The table lists band gap and mean nearest-neighbour distance for 7 crystals of space group Fm-3m, calculated with PBEsol in VASP. As usual for PBEsol, the band gaps here are likely smaller than measured ones.

```
crystal,band gap (eV),mean nearest-neighbour distance (Å)
HfNbIr6,0.0,2.76
Cs2ScAgCl6,3.2,2.73
RbW2O6,0.0,2.03
K2CuPbCl6,0.0,2.67
Ca2ZrTiO6,2.4,2.11
K2AgMoBr6,0.4,2.83
Rb2TlSbCl6,1.2,2.92
```

No clear link between band gap and mean nearest-neighbour distance appears in these data. Mean nearest-neighbour distance ranges from 2.03 Å for RbW2O6 to 2.92 Å for Rb2TlSbCl6.